## Crystals that contain zirconium and their minimum direct gaps

The table below lists the minimum direct gaps of 15 crystals that contain zirconium, calculated with WC in ABINIT 10.8.3. All structures had first been relaxed with a separate method, PBEsol. The mean atomic mass column needs no calculation of the crystal. The formula fixes it.

\begin{tabular}{lrrr}
\hline
crystal & structure & mean atomic mass (u) & minimum direct gap (eV) \\
\hline
ZrSi5N8 & R-3m & 24.6 & 1.525 \\
ZrSi2O6 & C222 & 27.0 & 5.420 \\
ZrSi2GeO8 & Imm2 & 29.0 & 2.635 \\
Zr2HfSiO8 & Pmm2 & 43.1 & 1.847 \\
Zr2HfTiO8 & Pmm2 & 44.7 & 2.372 \\
Zr3HfO8 & P2 & 48.3 & 4.361 \\
Zr2SN2 & P-3m1 & 48.5 & 1.581 \\
Zr2HfO6 & C2 & 50.8 & 4.889 \\
Ba2ZrTiO6 & P4/mmm & 51.0 & 2.377 \\
BaCaZrHfO6 & Pmmm & 54.3 & 3.432 \\
Ba2ZrSnO6 & P4/mmm & 58.1 & 3.544 \\
Ba2CeZrO6 & P4/mmm & 60.2 & 2.372 \\
ZrTiPb2O6 & R3m & 64.9 & 2.734 \\
BaZrHfPbO6 & Pmmm & 71.0 & 3.613 \\
CsRbZrI3Br3 & C2 & 103.3 & 1.861 \\
\hline
\end{tabular}

The largest minimum direct gap in the table belongs to ZrSi2O6 (5.420 eV), the smallest to ZrSi5N8 (1.525 eV). The mean atomic mass does not follow the minimum direct gap in any clear way here.